# The density of states near the Fermi level and maximum atomic spin moment of point defects in crystals that contain cobalt

This table gives the density of states near the Fermi level and maximum atomic spin moment for 8 point defects in crystals that contain cobalt. The values come from calculations with PW91, done in FLEUR. The crystal structures had been relaxed with PBEsol before these calculations.

```
crystal	crystal structure	defect	DOS within 0.4 eV of the Fermi level (states/eV per atom)	max. spin moment of an atom (μB)
Al3CoNiIr	P4mm	16.7% Ge	0.4	0.49
TiCo2Sn	Heusler	25% Ni	0.7	1.10
SrCo2P2	I4/mmm	25% Sb	0.7	0.42
FeCo2Ni	P4/mmm	12.5% Cu	1.0	2.62
CoNiCu	P3m1	25% Li	1.0	1.60
Co2NiCu	Pmm2	25% Pt	1.1	1.72
MnCo6Pt	P4/mmm	16.7% Zn	1.2	2.84
NbCo4Mo	F-43m	25% Fe	1.4	1.78
```

Crystals with a higher density of states near the Fermi level mostly have a larger maximum atomic spin moment as well. There are exceptions. The tendency fails for Co2NiCu with 25% Pt and FeCo2Ni with 12.5% Cu. Of the two, Co2NiCu with 25% Pt has the higher density of states near the Fermi level, with 1.1 states/eV per atom against 1.0 states/eV per atom. But the maximum atomic spin moment of Co2NiCu with 25% Pt is smaller: 1.72 μB against 2.62 μB. The maximum atomic spin moment ranges from 0.42 μB for SrCo2P2 with 25% Sb to 2.84 μB for MnCo6Pt with 16.7% Zn.